Calculations with PBEsol, run in Quantum ESPRESSO 7.5, gave the mean nearest-neighbour distance and minimum direct gap of 12 crystals of four elements, which are listed in the table.

| crystal | mean nearest-neighbour distance (Å) | minimum direct gap (eV) |
|---|---|---|
| KV2HO6 (R3) | 1.72 | 2.250 |
| ScV2GaO8 (P-1) | 1.80 | 2.208 |
| Y2TaNbO8 (C2) | 1.95 | 3.868 |
| LiTa2AgO6 (R3) | 2.00 | 2.222 |
| CsNb2SbO7 (P4/mmm) | 2.10 | 1.975 |
| La2ScGaO6 (P4/mmm) | 2.11 | 2.839 |
| Ba2TiSnO6 (P4mm) | 2.13 | 3.070 |
| Cs4AuRhC4 (P-3m1) | 2.22 | 0.877 |
| ZnCd2SeS2 (I-4m2) | 2.46 | 0.918 |
| AlGa2InAs4 (I-42m) | 2.48 | 0.471 |
| KYHg2Cl8 (Cm) | 2.53 | 2.116 |
| Sc2GeTe2Se2 (Imm2) | 2.69 | 0.204 |

Across the table, the minimum direct gap was generally smaller for crystals whose mean nearest-neighbour distance was larger. The tendency did not hold for Ba2TiSnO6 and ScV2GaO8. Although the mean nearest-neighbour distance of Ba2TiSnO6 was larger (2.13 Å, compared with 1.80 Å), its minimum direct gap came out larger (3.070 eV, compared with 2.208 eV). The 7 crystals that contain oxygen had a mean minimum direct gap of 2.633 eV, against 0.917 eV for the remaining crystals.